### Table of Fermi velocity, formation energy, density of states near the Fermi level and mean nearest-neighbour distance for crystals that contain nitrogen

The table lists the Fermi velocity, formation energy, density of states near the Fermi level and mean nearest-neighbour distance of 8 crystals that contain nitrogen, calculated with vdW-DF-cx in SIESTA 5.4.2.

```
crystal         mean Fermi velocity (×10⁵ m/s)  formation energy (eV/atom)  DOS within 0.2 eV of the Fermi level (states/eV per atom)  mean nearest-neighbour distance (Å)
AlAuNCl (R3m)                             2.23                        0.08                                                        0.5                                2.107
ZnSnN2 (P-6m2)                            2.66                        0.60                                                        0.3                                2.013
HfMoN2 (P-6m2)                            2.71                       −1.25                                                        0.6                                2.193
HfWN2 (P-6m2)                             2.76                       −1.19                                                        0.3                                2.188
BSbN2 (P-6m2)                             3.42                        1.27                                                        0.4                                1.954
Cu2NF (P-4m2)                             3.56                       −0.27                                                        0.3                                1.945
TaNbN2 (P-6m2)                            4.40                       −1.53                                                        0.2                                2.202
TaWN (P3m1)                               6.29                       −0.59                                                        0.6                                2.146
```

The formation energy mostly falls as the mean nearest-neighbour distance rises across the table. One exception is ZnSnN2. It has a larger mean nearest-neighbour distance than Cu2NF, 2.013 Å against 1.945 Å, but a higher formation energy, 0.60 eV/atom against −0.27 eV/atom. At 1.27 eV/atom, the formation energy of BSbN2 is the highest in the table. That of TaNbN2, at −1.53 eV/atom, is the lowest. The mean nearest-neighbour distance hardly separates BSbN2 from Cu2NF (1.954 Å against 1.945 Å), while the formation energy does (1.27 eV/atom against −0.27 eV/atom).